We calculated the maximum zone-centre phonon frequency without LO shift and lattice parameter a of 11 crystals with the Heusler structure with PBE, using VASP 6.6.1. The values are collected below. The column for mean atomic mass is taken from the formula of each crystal rather than calculated.

```
crystal	mean atomic mass (u)	max. phonon at Γ, no LO shift (cm⁻¹)	a (Å)
Ti2CdHg	102	197	6.7120
V2RuRe	97	240	6.0413
AlNi2W	82	296	5.9038
Ru2SiAs	76	256	6.0253
ScRuGe2	73	228	6.3655
Co2RuSi	62	261	5.7697
MnNi2Ge	61	235	5.8099
Li2MgHg	60	326	6.6034
AlNi2Ge	54	279	5.8289
LiAl2Pd	42	419	6.1043
Li2MgCd	38	320	6.6933
```

LiAl2Pd has the highest maximum zone-centre phonon frequency without LO shift, at 419 cm⁻¹. Ti2CdHg has the lowest, at 197 cm⁻¹. Sorting by mean atomic mass roughly reverses the order by maximum zone-centre phonon frequency without LO shift: a higher mean atomic mass mostly goes with a lower maximum zone-centre phonon frequency without LO shift. AlNi2W goes against this tendency. Its mean atomic mass is higher than that of MnNi2Ge (82 u against 61 u), yet its maximum zone-centre phonon frequency without LO shift is higher (296 cm⁻¹ against 235 cm⁻¹). A further case is V2RuRe against ScRuGe2: mean atomic mass of 97 u for V2RuRe and 73 u for ScRuGe2, so V2RuRe has the higher mean atomic mass, whereas the maximum zone-centre phonon frequency without LO shift of V2RuRe is higher (240 cm⁻¹ against 228 cm⁻¹). Crystals that contain lithium (3 of them) average 355 cm⁻¹ in maximum zone-centre phonon frequency without LO shift, compared with 249 cm⁻¹ for the remaining entries.